### Crystals of space group Cm that contain sulfur, with effective electron mass, effective hole mass and formation energy

Each of the 7 crystals of space group Cm that contain sulfur in this table has its effective electron mass, effective hole mass and formation energy given, calculated with PBE+D3 in CP2K.

| crystal | electron mass (mₑ) | hole mass (mₑ) | formation energy (eV/atom) |
|---|---|---|---|
| Zn2Cd2Te3S | 0.07 | 0.152 | -0.57 |
| Cd2SbPS6 | 0.24 | 0.765 | -0.37 |
| Bi4TeSe2S3 | 0.18 | 0.337 | -0.35 |
| Bi4TeSeS4 | 0.19 | 0.288 | -0.35 |
| BiSb3S6 | 0.20 | 0.307 | -0.31 |
| Bi3SbTe3SeS2 | 0.15 | 0.236 | -0.26 |
| Bi3SbTe3Se2S | 0.17 | 0.150 | -0.26 |

The effective hole mass ranges from 0.150 mₑ for Bi3SbTe3Se2S up to 0.765 mₑ for Cd2SbPS6. Crystals with a larger effective electron mass mostly have a larger effective hole mass too. Compare Bi4TeSeS4 and Bi4TeSe2S3. The effective electron mass of Bi4TeSeS4 is larger, 0.19 mₑ against 0.18 mₑ, but its effective hole mass is smaller: 0.288 mₑ against 0.337 mₑ. These results say nothing about whether every crystal here can actually be made. Some exist only on paper.